Computed mean nearest-neighbour distance, energy above the bulk and band gap across single layers

Below are 11 single layers with their mean nearest-neighbour distance, energy above the bulk and band gap, as calculated in GPAW with PBE+D3(BJ).

| crystal | mean nearest-neighbour distance (Å) | energy above the bulk (J/m²) | band gap (eV) |
|---|---|---|---|
| Ni2TeSe | 2.399 | 1.0 | 0.0 |
| Pt3SeS5 | 2.405 | 0.6 | 1.7 |
| W4TeS7 | 2.436 | 0.5 | 1.7 |
| AuSe | 2.478 | 0.5 | 0.0 |
| YMoSe3 | 2.544 | 0.5 | 0.0 |
| InSbTe3 | 2.967 | 0.5 | 0.3 |
| ScNbP2Br2 | 2.509 | 0.4 | 1.1 |
| Ta2PdBr3N3 | 2.144 | 0.4 | 0.9 |
| HfSnTe3S | 2.752 | 0.4 | 0.0 |
| TaPbPCl | 2.541 | 0.4 | 0.0 |
| LaYC2I2 | 2.303 | 0.3 | 0.0 |

Sorting by mean nearest-neighbour distance does not bring the band gap into any recognisable order. In terms of mean nearest-neighbour distance, Ta2PdBr3N3 sits at the low end with 2.144 Å and InSbTe3 at the high end with 2.967 Å. Compare Ni2TeSe and Pt3SeS5. Their mean nearest-neighbour distances are close, 2.399 Å and 2.405 Å, while their band gaps are clearly apart, 0.0 eV and 1.7 eV.